Calculations with GFN1-xTB in tblite 0.8.0 give the effective hole mass and volume per atom of the 9 crystals that contain phosphorus listed here. Unlike the other columns, the mean atomic mass is not calculated but taken from the formula of each crystal.

```
crystal          hole mass (mₑ)  mean atomic mass (u)  volume per atom (Å³)
B4P3N (Imm2)              0.467                    19                14.055
AlB7P4N4 (Pmm2)           2.042                    18                12.687
B3PN2 (Cmc2_1)            0.910                    15                 7.731
B3PN2 (Cmcm)              0.405                    15                10.810
B3PN2 (R32)               2.234                    15                11.977
B6P5N (Cm)                0.301                    19                10.790
B4P3N (Pmm2)              0.305                    19                10.322
B4AsP3 (Cm)               0.283                    26                12.264
GaB3P2N2 (R3m)            0.345                    24                10.683
```

The largest effective hole mass in the table belongs to B3PN2 (R32) (2.234 mₑ), the smallest to B4AsP3 (0.283 mₑ). There is a tendency for the mean atomic mass to be lower where the effective hole mass is larger. The trend does not hold everywhere. Compared with B3PN2 (Cmcm), AlB7P4N4 has a larger effective hole mass (2.042 mₑ against 0.405 mₑ), but its mean atomic mass is higher (18 u against 15 u).